The table below lists the Debye temperature and density of states near the Fermi level of 10 crystals of the Cu3Au type, as calculated with rev-vdW-DF2 in VASP.

```
crystal  elastic Debye temperature (K)  DOS within 0.2 eV of the Fermi level (states/eV per atom)
Pd3Pt                            258.1                                                       1.88
NiPd3                            324.2                                                       1.81
NiPt3                            297.5                                                       1.64
PtRu3                            498.8                                                       1.03
TiZn3                            347.0                                                       0.81
MnPt3                            313.6                                                       0.80
Cu3Pt                            306.1                                                       0.42
LiGa3                            240.8                                                       0.38
MgGa3                            189.3                                                       0.36
Zn3Mo                            413.3                                                       0.25
```

Knowing the Debye temperature of a crystal in this table tells us little about its density of states near the Fermi level. Of all the crystals listed, PtRu3 has the highest Debye temperature (498.8 K) and MgGa3 the lowest (189.3 K).